# Notes on mean nearest-neighbour distance and density of crystals that contain antimony

I used VASP 6.6.1 with PBE to calculate the mean nearest-neighbour distance and density of the 16 crystals that contain antimony in this table.

```
crystal,mean nearest-neighbour distance (Å),density (g/cm³)
MgSiSb2 (Pna2_1),2.657,3.95
HfWSbP (Imm2),2.585,11.32
HfHgSbN (P3m1),2.301,8.22
Al4SbAsP2 (R3m),2.439,3.21
Ga4SbAs2P (Pm),2.469,4.94
Al2SbAs2P (Imm2),2.477,3.80
Nb6GaSb (Pm-3),2.694,8.64
AlGa3Sb4 (R3m),2.691,4.99
HgSb2O6 (P-31m),2.069,7.17
Ge2Sb2Te3S2 (Cm),2.638,5.08
SrCu2Sb2 (P4/nmm),2.804,6.62
Rb3Sb (Fm-3m),3.884,3.48
Ga2SbP (Pmn2_1),2.457,4.84
In2SbAs (Pmn2_1),2.725,5.37
MnPtSb (I-4m2),2.707,10.11
ErSb (rock salt),3.122,7.88
```

The mean nearest-neighbour distance ranges from 2.069 Å for HgSb2O6 to 3.884 Å for Rb3Sb. In this set, knowing the density of a crystal tells me little about its mean nearest-neighbour distance.